For 11 films that contain aluminium, I ran PET-MAD-S 1.6+D3(BJ) calculations in UPET and collected the mean nearest-neighbour distance and surface energy in the table below.

```
crystal,crystal structure,film,mean nearest-neighbour distance (Å),surface energy (J/m²)
Al2GaInO6(10-10),P-3m1,8.2 Å,1.87,1.421
Al2SeS(100),Pmn2_1,5.6 Å,2.26,0.836
AlGa4P5(11-20),R3m,7.7 Å,2.33,1.064
AlGa2SbP2(11-20),P3m1,8.1 Å,2.39,0.763
Al2O3(100),C2/m,17.3 Å,1.78,1.012
MgAl2C2(10-11),P-3m1,5.2 Å,2.06,1.782
Al2PN(11-20),P3m1,6.9 Å,1.95,0.671
BaAl2Te4(100),I422,4.2 Å,2.77,0.307
AlGaInSb3(100),Imm2,8.9 Å,2.68,0.664
AlGa3Bi2As2(010),Cm,6.5 Å,2.52,0.635
Al2In2BAs5(010),Cm,6.0 Å,2.33,0.829
```

There is a tendency for the surface energy to be lower where the mean nearest-neighbour distance is larger. AlGa4P5(11-20) and Al2PN(11-20) go against this: the mean nearest-neighbour distance of AlGa4P5(11-20) is larger (2.33 Å against 1.95 Å), yet its surface energy is higher (1.064 J/m² against 0.671 J/m²). The same happens with MgAl2C2(10-11) and Al2O3(100). Although MgAl2C2(10-11) has the larger mean nearest-neighbour distance, 2.06 Å against 1.78 Å, its surface energy of 1.782 J/m² is higher than that of Al2O3(100), which is 1.012 J/m². BaAl2Te4(100) sits at the low end with a surface energy of 0.307 J/m², and MgAl2C2(10-11) at the high end with 1.782 J/m².